# Density, volume per atom and minimum direct gap across a set of crystals of space group Fm-3m

The table gives calculated values of the density, volume per atom and minimum direct gap for 9 crystals of space group Fm-3m. The calculations were done in VASP 6.6.1 with PBE.

| crystal | density (g/cm³) | volume per atom (Å³) | minimum direct gap (eV) |
|---|---|---|---|
| LaF3 | 6.5 | 12.588 | 5.0 |
| La2ScGaO6 | 6.4 | 12.719 | 3.2 |
| ZrTiPb2O6 | 8.0 | 13.524 | 2.5 |
| Ba2ZnMoO6 | 6.4 | 13.833 | 2.3 |
| Ba2YbSbO6 | 7.3 | 15.068 | 3.2 |
| Cs2TlBiF6 | 5.3 | 24.645 | 3.1 |
| Cs2CuAsBr6 | 4.6 | 31.710 | 1.2 |
| Rb2ScAgBr6 | 4.0 | 33.706 | 2.9 |
| Cs2RbLaCl6 | 2.8 | 41.533 | 4.9 |

When the crystals are compared, those with a higher density usually show a smaller volume per atom, though there may be exceptions. An exception is Ba2YbSbO6: its density is higher than that of La2ScGaO6 (7.3 g/cm³ against 6.4 g/cm³), yet its volume per atom is larger (15.068 Å³ against 12.719 Å³). Although Ba2YbSbO6 has the larger volume per atom, it is the denser of the two because its atoms are heavier on average, 66.5 u compared with 48.8 u for La2ScGaO6. Density is the mean atomic mass divided by the volume per atom, so this difference in mass explains the result. The same kind of deviation appears for ZrTiPb2O6 and LaF3. The density of ZrTiPb2O6 is higher (8.0 g/cm³ against 6.5 g/cm³), while its volume per atom, 13.524 Å³, is larger than the value of 12.588 Å³ for LaF3. ZrTiPb2O6 is denser than LaF3 even though each atom occupies more space in ZrTiPb2O6. This follows from the heavier atoms of ZrTiPb2O6, with a mean mass of 64.9 u against 49.0 u, since density is mean atomic mass over volume per atom.